The table lists the mean nearest-neighbour distance, energy above the bulk, layer spacing and band gap of 9 sheets that contain chlorine, calculated with PBE+D3(BJ) in GPAW.

| crystal | form | mean nearest-neighbour distance (Å) | energy above the bulk (J/m²) | layer spacing (Å) | band gap (eV) |
|---|---|---|---|---|---|
| Fe2AsCl | 2 layers | 2.4347 | 0.41 | 6.0338 | 0.000 |
| MgCl2 | 2 layers | 2.5027 | 0.20 | 5.8908 | 5.947 |
| CaMg2Cl6 | 2 layers | 2.5267 | 0.20 | 5.8680 | 5.406 |
| Hf2PS2Cl | 2 layers | 2.5328 | 0.41 | 5.7826 | 0.177 |
| ZrPCl | 3 layers | 2.5751 | 0.41 | 5.9612 | 0.714 |
| TiPbI3Cl3 | 2 layers | 2.5955 | 0.20 | 6.1875 | 1.089 |
| AgBiAsCl | 4 layers | 2.7230 | 1.11 | 7.1906 | 0.000 |
| Bi2PICl2 | 2 layers | 2.7452 | 0.31 | 10.9607 | 1.066 |
| YCl | 3 layers | 2.7585 | 0.24 | 9.3489 | 0.000 |

As a tendency, the mean nearest-neighbour distance is larger in those crystals whose layer spacing is larger. Compare Fe2AsCl and Hf2PS2Cl: the first has the larger layer spacing, 6.0338 Å against 5.7826 Å, but its mean nearest-neighbour distance is smaller, 2.4347 Å against 2.5328 Å. The mean nearest-neighbour distance ranges from 2.4347 Å for Fe2AsCl to 2.7585 Å for YCl.